### Crystals of two elements: Fermi velocity and density of states near the Fermi level

For 14 crystals of two elements, the Fermi velocity and density of states near the Fermi level below were computed with PBE using SIESTA 5.4.2. All structures had been relaxed with PBEsol first. The column of mean atomic mass is taken from the formula alone.

| crystal | mean atomic mass (u) | mean Fermi velocity (×10⁵ m/s) | DOS within 0.2 eV of the Fermi level (states/eV per atom) |
|---|---|---|---|
| CdCu3 (Pmmm) | 75.76 | 10.9 | 0.291 |
| AlCo (R-3m) | 42.96 | 3.3 | 0.906 |
| ZrRu (CsCl type) | 96.15 | 6.5 | 0.304 |
| TaNb (Cmmm) | 136.93 | 5.5 | 1.368 |
| CuIr (WC type) | 127.88 | 3.1 | 1.181 |
| Ni3Cu (P-6m2) | 59.91 | 2.2 | 1.497 |
| Ni3Pt (Cu3Au type) | 92.79 | 2.7 | 1.559 |
| ZrAg (P4/nmm) | 99.55 | 4.8 | 0.560 |
| YRh (CsCl type) | 95.91 | 4.9 | 0.520 |
| NbMo (Cmmm) | 94.43 | 7.9 | 0.607 |
| WMo2 (Fmmm) | 125.25 | 7.4 | 0.568 |
| In2Au (CdI2 type) | 142.20 | 11.5 | 0.347 |
| RhIr3 (C2/m) | 169.89 | 5.7 | 0.970 |
| NbW3 (P4/mmm) | 161.11 | 8.1 | 0.376 |

In most pairs of crystals, the one with the higher density of states near the Fermi level has the lower Fermi velocity. The trend fails for TaNb against AlCo. With the higher density of states near the Fermi level (1.368 states/eV per atom against 0.906 states/eV per atom), TaNb has the higher Fermi velocity (5.5 ×10⁵ m/s against 3.3 ×10⁵ m/s).